**Films that contain lead and their computed band gap, surface energy and ionisation energy**

The table lists band gap, surface energy and ionisation energy for 18 films that contain lead. All values were calculated with PBE in VASP.

| crystal | crystal structure | film | band gap (eV) | surface energy (J/m²) | ionisation energy (eV) |
|---|---|---|---|---|---|
| WPbO4(001) | I4_1/a | 12.2 Å | 3.27 | 0.232 | 7.33 |
| PbF2(111) | fluorite | 10.4 Å | 4.25 | 0.204 | 6.72 |
| PbCO3(001) | Pnma | 17.1 Å | 3.24 | 0.246 | 5.88 |
| PbSbClO2(100) | Cmcm | 8.5 Å | 1.35 | 0.513 | 5.77 |
| ZrTiPb2O6(010) | Amm2 | 16.1 Å | 2.47 | 0.605 | 5.30 |
| CdPb3S4(11-20) | R-3m | 4.2 Å | 2.02 | 0.143 | 4.99 |
| CdPbTeSe(11-20) | R3m | 6.5 Å | 1.63 | 0.168 | 4.96 |
| SrPbTe2(11-20) | R-3m | 4.7 Å | 2.17 | 0.280 | 4.86 |
| SnPb4Te2Se3(11-20) | R3m | 4.5 Å | 1.30 | 0.159 | 4.80 |
| Pb5Se3S2(110) | C2/m | 12.3 Å | 0.90 | 0.315 | 4.75 |
| SnPb4S5(11-20) | R-3m | 4.2 Å | 1.56 | 0.150 | 4.67 |
| Pb3TeSe2(100) | Immm | 9.6 Å | 0.80 | 0.185 | 4.57 |
| MgPbSeS(11-20) | R3m | 6.1 Å | 0.82 | 0.522 | 4.57 |
| PbSe(001) | rock salt | 18.6 Å | 0.88 | 0.165 | 4.54 |
| Pb6SeS5(10-10) | P-3m1 | 3.7 Å | 0.95 | 0.373 | 4.52 |
| Pb4SeS3(11-20) | R-3m | 10.7 Å | 0.25 | 0.428 | 4.45 |
| GePb4C3(11-20) | P3m1 | 7.9 Å | 0.19 | 0.549 | 4.44 |
| GePb3C2(11-20) | P3m1 | 6.0 Å | 0.21 | -0.353 | 3.69 |

PbF2(111) has the largest band gap in the table, at 4.25 eV. GePb4C3(11-20) has the smallest, at 0.19 eV. As a tendency, a larger band gap goes with a higher ionisation energy. SrPbTe2(11-20) and PbSbClO2(100) go against the tendency. The band gap is larger for SrPbTe2(11-20), at 2.17 eV against 1.35 eV. Its ionisation energy is still lower, at 4.86 eV against 5.77 eV. The 4 crystals that contain oxygen have a mean band gap of 2.58 eV. The others average 1.28 eV.